Calculated mean nearest-neighbour distance, formation energy, density and density of states near the Fermi level of crystals that contain chromium

For this exercise we take 6 crystals that contain chromium and tabulate their mean nearest-neighbour distance, formation energy, density and density of states near the Fermi level, values that were calculated with PBEsol using VASP.

```
crystal  structure  mean nearest-neighbour distance (Å)  formation energy (eV/atom)  density (g/cm³)  DOS within 0.2 eV of the Fermi level (states/eV per atom)
CrSeO6        P4mm                                 1.68                     -0.7898              3.5                                                       0.26
CrReO6        P4mm                                 1.75                     -1.5831              5.5                                                       0.27
MnCrB7C         Pm                                 1.76                     -0.1781              4.6                                                       0.29
CrCoB8        P2/m                                 1.78                     -0.2338              4.6                                                       0.35
HfCrCN        P3m1                                 2.11                     -0.5412             10.7                                                       0.40
TaCrN2        Pmm2                                 2.11                     -0.9523             11.6                                                       0.46
```

If we order the crystals by density of states near the Fermi level, the mean nearest-neighbour distance mostly increases along the list, so a higher density of states near the Fermi level tends to come with a larger mean nearest-neighbour distance. Of all the crystals in the table, TaCrN2 has the highest density of states near the Fermi level, 0.46 states/eV per atom, and CrSeO6 the lowest, 0.26 states/eV per atom.